**Calculated effective electron mass and refractive index for crystals that contain aluminium**

Calculations with r2SCAN+D3(BJ)-ATM in the unnamed code were carried out for 9 crystals that contain aluminium, and the resulting effective electron mass and refractive index are tabulated below.

\begin{tabular}{lrrr}
\hline
crystal & structure & electron mass (mₑ) & long-wavelength refractive index \\
\hline
AlCl3 & C2/m & 1.011 & 1.718 \\
Y3AlO6 & R3 & 0.635 & 1.967 \\
AlGaI6O18 & P3 & 0.802 & 1.968 \\
CaAlNO & Pmc2\_1 & 0.387 & 1.980 \\
AlCdNO & Pmc2\_1 & 0.241 & 2.173 \\
AlS & P6\_3mc & 0.598 & 2.306 \\
AlGaAg2S4 & I-4 & 0.217 & 2.394 \\
CaAlAsO & P6\_3mc & 0.322 & 2.407 \\
Al3AsP2 & P3m1 & 0.322 & 2.754 \\
\hline
\end{tabular}

The effective electron mass mostly decreases as the refractive index increases. An exception is Al3AsP2: its refractive index is higher than that of AlGaAg2S4 (2.754 against 2.394), yet its effective electron mass is larger (0.322 mₑ against 0.217 mₑ).